The band gap, density and volume per atom given here for 11 crystals that contain strontium are results of rev-vdW-DF2 calculations run in Quantum ESPRESSO. The mean atomic mass follows from the chemical formula alone.

| crystal | band gap (eV) | mean atomic mass (u) | density (g/cm³) | volume per atom (Å³) |
|---|---|---|---|---|
| SrBeF4 (Pmmn) | 7.205 | 28.8 | 3.433 | 13.9 |
| SrAl2Si2 (P-3m1) | 0.000 | 39.6 | 2.922 | 22.5 |
| SrGeS2 (Pmc2_1) | 0.886 | 56.1 | 4.023 | 23.2 |
| SrPbCl4 (P4/nmm) | 3.188 | 72.8 | 4.451 | 27.1 |
| SrSi2Pb2 (P-3m1) | 0.000 | 111.6 | 6.440 | 28.8 |
| Sr2Bi2Se5 (P-3m1) | 0.601 | 109.8 | 6.136 | 29.7 |
| SrPbBr4 (P4/nmm) | 2.406 | 102.4 | 5.354 | 31.8 |
| SrCaBr4 (P4/nmm) | 2.925 | 74.6 | 3.722 | 33.3 |
| SrPbAsI (R3m) | 1.396 | 124.2 | 5.957 | 34.6 |
| SrPbSbI (R3m) | 1.254 | 135.9 | 5.908 | 38.2 |
| SrMgI4 (R-3m) | 1.731 | 103.3 | 4.456 | 38.5 |

As a tendency, the volume per atom increases with the mean atomic mass. Compared with SrCaBr4, SrSi2Pb2 goes against the tendency. Its mean atomic mass is higher (111.6 u against 74.6 u), but its volume per atom is smaller (28.8 Å³ against 33.3 Å³). Among these crystals, the volume per atom is largest for SrMgI4 (38.5 Å³) and smallest for SrBeF4 (13.9 Å³). The 3 crystals that contain iodine have a mean volume per atom of 37.1 Å³. The others have a mean volume per atom of 26.3 Å³.